# Computed distance to the site's neighbours and change in volume per atom for point defects in crystals that contain tellurium

This table holds distance to the site's neighbours and change in volume per atom for 7 point defects in crystals that contain tellurium. The calculations used LDA as implemented in CP2K 2026.2.

| crystal | crystal structure | defect | mean distance to neighbours (Å) | change in volume (%) |
|---|---|---|---|---|
| Mo4Te5Se3 | P3m1 | In-doped, cell of 36 atoms | 2.8466 | 1.9 |
| Sb2Te2Se | R-3m | 12.5% P, +2% biaxial strain in the (0001) plane | 2.6659 | -2.6 |
| Ge2SbAsTe5 | P3m1 | In-doped, cell of 36 atoms | 3.0084 | 0.3 |
| Cd2TeSe | R3m | As-doped, cell of 28 atoms | 2.5520 | -0.4 |
| As2Te3 | C2/m | P-doped, cell of 30 atoms | 2.7612 | -2.2 |
| Sb4Te3Se3 | P1 | P-doped, cell of 30 atoms | 2.8688 | -2.8 |
| Bi2TeI | R-3m | 25% Pb, −1.6% biaxial strain in the (0001) plane | 3.1847 | -1.9 |

- Sorted by distance to the site's neighbours, the crystals show no clear pattern in change in volume per atom.
- The mean distance to the site's neighbours is 2.7333 Å for the 4 crystals that contain selenium and 2.9848 Å for the rest.
- Compare In-doped Mo4Te5Se3 and P-doped Sb4Te3Se3. Their distance to the site's neighbours is almost the same, 2.8466 Å and 2.8688 Å, but the change in volume per atom differs: 1.9 % against -2.8 %.